For 10 crystals of space group Cmcm that contain boron I calculated the density, formation energy and lattice parameter a with PBE, using the unnamed code, and collected the results below. Mean atomic mass is listed for reference. It follows from the formula.

| crystal | density (g/cm³) | formation energy (eV/atom) | mean atomic mass (u) | a (Å) |
|---|---|---|---|---|
| Re3B | 18.9 | -0.2045 | 142 | 2.90 |
| GaWB | 12.3 | -0.1282 | 88 | 3.24 |
| Fe2PtB3 | 10.5 | -0.1622 | 57 | 2.99 |
| AlWB | 10.5 | -0.3028 | 74 | 3.22 |
| Fe2WB3 | 10.3 | -0.3016 | 55 | 3.11 |
| Mo3B | 9.3 | -0.1897 | 75 | 3.15 |
| CoB | 7.4 | -0.3770 | 35 | 2.86 |
| CoNi2B3 | 7.2 | -0.2877 | 35 | 2.93 |
| Fe2NiB3 | 7.1 | -0.3424 | 34 | 2.87 |
| FeB | 6.9 | -0.3792 | 33 | 2.89 |

As a rule, though with exceptions, the lattice parameter a is larger where the formation energy is higher. Compare Re3B and AlWB: Re3B has a formation energy of -0.2045 eV/atom and AlWB one of -0.3028 eV/atom, so Re3B has the higher formation energy. Its lattice parameter a is smaller, though: 2.90 Å for Re3B, 3.22 Å for AlWB. Splitting the table: 3 crystals contain tungsten, and their mean lattice parameter a is 3.19 Å, against 2.94 Å for the remaining ones. GaWB has the largest lattice parameter a in the table at 3.24 Å, and CoB the smallest at 2.86 Å. Volumes from PBE tend to be a little larger than measured ones, which makes the densities a little too low.